## Minimum direct gap, lattice parameter a and density in crystals of space group I-42m that contain arsenic

The table holds the minimum direct gap, lattice parameter a and density of 6 crystals of space group I-42m that contain arsenic. All values are my own calculations with LDA, run in CP2K.

| crystal | minimum direct gap (eV) | a (Å) | density (g/cm³) |
|---|---|---|---|
| KTl2AsO4 | 0.51 | 6.622 | 6.657 |
| In4AsP3 | 0.27 | 5.891 | 5.095 |
| AlGa2InAs4 | 0.49 | 5.724 | 5.135 |
| GaAl3As4 | 1.50 | 5.629 | 4.192 |
| Al4AsP3 | 1.44 | 5.479 | 2.785 |
| Ga4AsP3 | 1.36 | 5.456 | 4.568 |

On the whole, the density is higher where the lattice parameter a is larger. Compare In4AsP3 with AlGa2InAs4: the first has the larger lattice parameter a (5.891 Å against 5.724 Å) and still the lower density (5.095 g/cm³ against 5.135 g/cm³). The lattice parameter a hardly differs between Al4AsP3 (5.479 Å) and Ga4AsP3 (5.456 Å), while the density does, 2.785 g/cm³ against 4.568 g/cm³.

Volumes from LDA are usually a little smaller than measured, so the densities are a little too high.